The table lists the volume per atom and density of 9 crystals of the CdI2 type, calculated with rev-vdW-DF2 in VASP. The column for mean atomic mass follows from the formula of each crystal and does not depend on the calculations.

| crystal | volume per atom (Å³) | density (g/cm³) | mean atomic mass (u) |
|---|---|---|---|
| ZrS2 | 22.4 | 3.833 | 51.78 |
| SnS2 | 23.1 | 4.373 | 60.94 |
| ZrSe2 | 25.2 | 5.477 | 83.06 |
| FeI2 | 30.4 | 5.632 | 103.21 |
| SnSe2 | 26.3 | 5.831 | 92.22 |
| HfS2 | 22.0 | 6.096 | 80.87 |
| TaS2 | 19.1 | 7.098 | 81.69 |
| PdTe2 | 24.7 | 8.100 | 120.54 |
| TaSe2 | 21.8 | 8.613 | 112.96 |

The highest density belongs to TaSe2, at 8.613 g/cm³, while ZrS2 has the lowest, at 3.833 g/cm³. Crystals with a higher mean atomic mass mostly have a higher density as well. FeI2 and TaS2 break the pattern. The mean atomic mass is 103.21 u for FeI2 and 81.69 u for TaS2, yet the density of FeI2, 5.632 g/cm³, is lower than the 7.098 g/cm³ of TaS2. The atoms of FeI2 take up more room than those of TaS2, at 30.4 Å³ against 19.1 Å³. This is why FeI2 is the less dense of the two, even though its atoms are heavier.